Computed band gaps for crystals of space group P2_1/c

For 9 crystals of space group P2_1/c, the band gaps given in the table were obtained from LDA calculations performed with Quantum ESPRESSO. Structural relaxation preceded these calculations and was done with PBEsol. Unlike the other columns, the mean atomic mass was obtained from the formula rather than from the calculations.

```
crystal  mean atomic mass (u)  band gap (eV)
SnSiO4                   35.1           2.07
BaSnO2                   72.0           1.44
MgPdTe4                 106.9           0.00
LiCO2                    12.7           3.24
VRuO4                    36.0           0.00
PdPtTe4                 135.3           0.00
OsSbSe                  130.3           1.11
LiBO2                    12.4           5.46
ZrHfO4                   55.6           3.64
```

Across the table, the band gap generally runs opposite to the mean atomic mass: where the mean atomic mass is higher, the band gap is usually smaller. For BaSnO2 and VRuO4 the tendency does not hold. With 72.0 u, the mean atomic mass of BaSnO2 is higher than the 36.0 u of VRuO4, yet its band gap, 1.44 eV, is larger than 0.00 eV. The 6 crystals that contain oxygen have a mean band gap of 2.64 eV, while the remaining ones average 0.37 eV.